A table of degree of spin polarisation near the Fermi level, maximum atomic spin moment and density of states near the Fermi level for crystals that contain cobalt

The table below lists the degree of spin polarisation near the Fermi level, maximum atomic spin moment and density of states near the Fermi level of 13 crystals that contain cobalt, all calculated with revPBE in FLEUR. The geometries come from an earlier relaxation with PBEsol.

\begin{tabular}{lrrr}
\hline
crystal & degree of spin polarisation (\%) & max. spin moment of an atom (μB) & DOS within 0.2 eV of the Fermi level (states/eV per atom) \\
\hline
MnCoNi5Os (Pmm2) & 3 & 3.32 & 1.165 \\
Co2NiRu3 (P-3m1) & 6 & 1.04 & 1.288 \\
Co2RhRu (P3m1) & 8 & 1.72 & 1.046 \\
FeCoB2 (I-4m2) & 44 & 1.52 & 0.529 \\
MnCoNi6 (Pmm2) & 58 & 3.05 & 1.144 \\
CoAg3 (Cmmm) & 59 & 1.84 & 0.708 \\
FeCo (Cmmm) & 61 & 2.61 & 0.816 \\
FeCo (P2\_1/m) & 64 & 2.59 & 0.841 \\
FeCoAuPd (Pmmm) & 67 & 3.08 & 0.821 \\
FeCoB2 (P2\_1/m) & 68 & 1.06 & 0.634 \\
MnAlFeCo (F-43m) & 97 & 2.35 & 0.993 \\
MnCo2Ge (Heusler) & 98 & 2.97 & 0.312 \\
MnCoTe (half-Heusler) & 100 & 3.34 & 0.405 \\
\hline
\end{tabular}

There is a general tendency for the density of states near the Fermi level to be lower in crystals whose degree of spin polarisation near the Fermi level is higher. Exceptions exist. For MnAlFeCo, the degree of spin polarisation near the Fermi level is 97 % and the density of states near the Fermi level 0.993 states/eV per atom, for FeCoB2 (I-4m2) they are 44 % and 0.529 states/eV per atom, so the degree of spin polarisation near the Fermi level of MnAlFeCo is higher while its density of states near the Fermi level is higher. Splitting the table, the 3 entries that contain nickel come out at a mean density of states near the Fermi level of 1.199 states/eV per atom, compared with 0.711 states/eV per atom for the remainder. A similar degree of spin polarisation near the Fermi level does not guarantee a similar density of states near the Fermi level. For MnAlFeCo the values are 97 % and 0.993 states/eV per atom, for MnCo2Ge they are 98 % and 0.312 states/eV per atom. The table spans density of states near the Fermi level values from 0.312 states/eV per atom for MnCo2Ge up to 1.288 states/eV per atom for Co2NiRu3.